Calculated volume per atom and density of crystals that contain gallium

Calculations with UPET 0.3.1 at the PET-OMAD-S level furnish the volume per atom and density of the 9 crystals that contain gallium collected in the following table. It should be borne in mind that the mean atomic mass follows from the formula rather than from the calculations.

```
crystal      structure  volume per atom (Å³)  mean atomic mass (u)  density (g/cm³)
LuYGaN3           P3m1                12.131                    63             8.57
Ga4AsN3           P3m1                13.684                    49             6.00
GaInSb2          P-4m2                31.512                   107             5.64
GaAlAs2           R-3m                18.426                    62             5.55
Ga2In2SbAs3       Amm2                26.915                    89             5.52
Ga4Sb3P             Cm                26.189                    84             5.35
GaB3As2N2         Amm2                11.337                    35             5.13
AlGa2InP4         P222                21.444                    51             3.92
AlGaAsP             Cm                21.506                    51             3.91
```

A higher mean atomic mass tends to accompany a larger volume per atom in this table. Compare LuYGaN3 with AlGa2InP4: the mean atomic mass is higher for LuYGaN3 (63 u, against 51 u), whereas the volume per atom is smaller (12.131 Å³, against 21.444 Å³).

Whether each of these crystals can be prepared is not something these calculations can establish, and a number of them exist only in theory.